For 7 crystals that contain copper I calculated the mean nearest-neighbour distance, bulk modulus and density with PBE in CP2K. The results are in the table that follows. The column with the mean atomic mass comes from the formula alone.

| crystal | structure | mean nearest-neighbour distance (Å) | bulk modulus (GPa) | mean atomic mass (u) | density (g/cm³) |
|---|---|---|---|---|---|
| Al2CoCu | P4/mmm | 2.5028 | 150.3 | 44.11 | 5.87 |
| AlCoCu2 | P2/m | 2.4796 | 146.4 | 53.25 | 7.35 |
| Al3CuPt | P3m1 | 2.4960 | 123.6 | 67.91 | 7.12 |
| CuPd3Sn2 | Immm | 2.7171 | 113.3 | 103.37 | 9.56 |
| CdCuSb | half-Heusler | 2.7786 | 66.8 | 99.24 | 7.48 |
| ScCuTe2 | R-3m | 2.8961 | 57.9 | 90.93 | 6.09 |
| CuCl | zinc blende | 2.3652 | 49.3 | 49.50 | 4.04 |

Sorting the table by density puts most crystals in a similar order by mean atomic mass, so a higher density usually means a higher mean atomic mass. I find that AlCoCu2 and ScCuTe2 break the tendency. AlCoCu2 has the higher density (7.35 g/cm³ to 6.09 g/cm³), while its mean atomic mass, 53.25 u, is lower than that of ScCuTe2, 90.93 u. The volume per atom of ScCuTe2 is 24.79 Å³, while that of AlCoCu2 is 12.03 Å³. This is why ScCuTe2 is less dense than AlCoCu2 despite its heavier atoms. CuPd3Sn2 has the highest density in the table, at 9.56 g/cm³, and CuCl the lowest density, at 4.04 g/cm³.